### Crystals of space group Pmc2_1: minimum direct gap, density and mean nearest-neighbour distance

The table covers 9 crystals of space group Pmc2_1. Its columns give the minimum direct gap, density and mean nearest-neighbour distance, as calculated with PBEsol in VASP. The mean atomic mass depends only on the formula. The calculations do not affect it.

| crystal | mean atomic mass (u) | minimum direct gap (eV) | density (g/cm³) | mean nearest-neighbour distance (Å) |
|---|---|---|---|---|
| MgAlNO | 20.32 | 3.1 | 3.02 | 1.8865 |
| LiTeH | 45.18 | 1.9 | 3.36 | 2.0543 |
| NbGaO4 | 37.77 | 2.1 | 3.91 | 1.8322 |
| K2SrCdSb2 | 86.96 | 0.3 | 4.40 | 3.1622 |
| Ga2PN | 46.11 | 0.2 | 5.00 | 2.0674 |
| Cd2TeSe | 107.85 | 0.5 | 5.75 | 2.6849 |
| LiInSnO4 | 43.50 | 0.3 | 6.17 | 2.0567 |
| GePbSeS | 97.72 | 0.9 | 6.91 | 2.5324 |
| HgGeH2O4 | 42.40 | 0.4 | 7.29 | 1.4111 |

Most crystals with a larger mean nearest-neighbour distance also show a higher mean atomic mass. MgAlNO goes against this tendency when set beside HgGeH2O4. Its mean nearest-neighbour distance is larger (1.8865 Å against 1.4111 Å). Its mean atomic mass is lower (20.32 u against 42.40 u). The mean nearest-neighbour distance ranges from 1.4111 Å for HgGeH2O4 to 3.1622 Å for K2SrCdSb2.